### Maximum shift of a host atom and outward shift of the neighbours for a set of silicon vacancies in crystals that contain germanium

We calculated the maximum shift of a host atom and outward shift of the neighbours for 10 silicon vacancies in crystals that contain germanium using PET-MAD-S 1.6 in UPET 0.3.1, and the results are gathered in the table.

\begin{tabular}{lrrrr}
\hline
crystal & crystal structure & defect & max. shift of a host atom (Å) & mean outward shift of neighbours (Å) \\
\hline
Pd6Si2Ge & P-62m & Si vacancy, cell of 26 atoms & 1.68 & 0.05 \\
Si9Ge & Cm & Si vacancy (site 2 of 9), cell of 29 atoms & 0.24 & -0.21 \\
Pd5PtSi2Ge & Pm & Si vacancy (next to 8 Pd and 1 Pt), cell of 26 atoms & 0.17 & 0.03 \\
SiGe3Sn4 & P3m1 & Si vacancy, cell of 31 atoms & 1.97 & -0.47 \\
Si5Ge5Pb2 & P3m1 & Si vacancy (site 3 of 5), cell of 35 atoms & 1.36 & -0.42 \\
W4Si7Ge & Amm2 & Si vacancy (site 1 of 5), cell of 23 atoms & 0.18 & -0.04 \\
Si5Ge7 & P3m1 & Si vacancy (site 4 of 5), cell of 47 atoms & 0.32 & -0.25 \\
Si2Ge5C5 & Pm & Si vacancy (3-fold site), cell of 23 atoms & 1.99 & 0.00 \\
SiGe & C2/c & Si vacancy, cell of 31 atoms & 0.38 & -0.29 \\
Si4Ge3Sn3 & R3m & Si vacancy (next to 3 Ge and 1 Sn), cell of 29 atoms & 0.84 & -0.29 \\
\hline
\end{tabular}

Within this table, the maximum shift of a host atom and the outward shift of the neighbours look unrelated. With a maximum shift of a host atom of 1.97 Å, the Si vacancy in SiGe3Sn4 is close to the Si vacancy in Si2Ge5C5 at 1.99 Å. Their outward shifts of the neighbours are not close, though, at -0.47 Å and 0.00 Å. Of all entries, the Si vacancy in Si2Ge5C5 has the largest maximum shift of a host atom (1.99 Å) and the Si vacancy in Pd5PtSi2Ge has the smallest maximum shift of a host atom (0.17 Å).